Computed band gap and mean nearest-neighbour distance of crystals of space group C2

We look at 13 crystals of space group C2 in this table. The band gap and mean nearest-neighbour distance were calculated with vdW-DF-C09, using SIESTA.

```json
[
  {"crystal": "Mg10AlBi", "band gap (eV)": 0.00, "mean nearest-neighbour distance (Å)": 3.11},
  {"crystal": "NiGeP2Se6", "band gap (eV)": 0.00, "mean nearest-neighbour distance (Å)": 2.34},
  {"crystal": "SiGePb", "band gap (eV)": 0.00, "mean nearest-neighbour distance (Å)": 2.52},
  {"crystal": "NiSnP2Se6", "band gap (eV)": 0.00, "mean nearest-neighbour distance (Å)": 2.36},
  {"crystal": "Sc2BiSbS4", "band gap (eV)": 0.00, "mean nearest-neighbour distance (Å)": 2.59},
  {"crystal": "Mg10GeBi", "band gap (eV)": 0.00, "mean nearest-neighbour distance (Å)": 3.09},
  {"crystal": "LiFeAs2O7", "band gap (eV)": 0.46, "mean nearest-neighbour distance (Å)": 1.77},
  {"crystal": "CdGe2SnO7", "band gap (eV)": 1.55, "mean nearest-neighbour distance (Å)": 1.85},
  {"crystal": "ZnGe2SnO7", "band gap (eV)": 1.82, "mean nearest-neighbour distance (Å)": 1.83},
  {"crystal": "LiGaAs2O7", "band gap (eV)": 2.41, "mean nearest-neighbour distance (Å)": 1.77},
  {"crystal": "LiAlAs2O7", "band gap (eV)": 2.86, "mean nearest-neighbour distance (Å)": 1.76},
  {"crystal": "LiScAs2O7", "band gap (eV)": 3.24, "mean nearest-neighbour distance (Å)": 1.78},
  {"crystal": "Si2CO6", "band gap (eV)": 6.11, "mean nearest-neighbour distance (Å)": 1.50}
]
```

The 7 crystals that contain oxygen have a mean band gap of 2.64 eV. For the others the mean is 0.00 eV. The band gap and the mean nearest-neighbour distance mostly move in opposite directions here. Where the band gap is larger, the mean nearest-neighbour distance is usually smaller. Compare ZnGe2SnO7 with LiFeAs2O7. The band gap is 1.82 eV for ZnGe2SnO7 and 0.46 eV for LiFeAs2O7. By the tendency, you would expect the opposite of what we find: the mean nearest-neighbour distance of ZnGe2SnO7 is larger, 1.83 Å against 1.77 Å.